Below are the mean nearest-neighbour distance, net spin moment per atom and density of states near the Fermi level of 14 films with (111) faces, all calculated in VASP at the PBEsol level.

```
crystal         crystal structure                     film  mean nearest-neighbour distance (Å)  net moment per atom (μB)  DOS within 0.2 eV of the Fermi level (states/eV per atom)
Fe7Co2(111)                     –   7 Å, Co at the surface                                2.330                       2.3                                                        1.1
Fe3Pd(111)             Cu3Au type                    8.5 Å                                2.540                       2.1                                                        1.2
Fe3Pt(111)                      –  11 Å, Fe at the surface                                2.577                       2.1                                                        1.2
FeCo(111)                       –   8 Å, Fe at the surface                                2.439                       2.0                                                        1.3
Fe7Ru2(111)                     –   7 Å, Ru at the surface                                2.389                       1.9                                                        1.4
Co(111)                       fcc                   12.0 Å                                2.406                       1.6                                                        0.9
Fe9Pt5Ru6(111)                  –  11 Å, Ru at the surface                                2.531                       1.1                                                        1.4
CoAu(111)                       –   8 Å, Au at the surface                                2.403                       0.8                                                        0.4
Ni3Pt(111)             Cu3Au type                    8.3 Å                                2.505                       0.6                                                        1.7
FeRu(111)                       –   8 Å, Ru at the surface                                2.407                       0.6                                                        1.2
Ni2Au(111)                      –   7 Å, Ni at the surface                                2.592                       0.4                                                        2.2
TiAg3(111)             Cu3Au type                    4.7 Å                                2.691                       0.3                                                        1.2
CoCu3(111)             Cu3Au type                    6.1 Å                                2.480                       0.3                                                        1.1
VNi2Si3(111)                    –   12 Å, V at the surface                                2.300                       0.2                                                        0.6
```

At the extremes of net spin moment per atom stand Fe7Co2(111) with 2.3 μB and VNi2Si3(111) with 0.2 μB. The net spin moment per atom does not follow the mean nearest-neighbour distance in any clear way here. For the 7 crystals that contain iron, the net spin moment per atom averages 1.7 μB. For the others it averages 0.6 μB.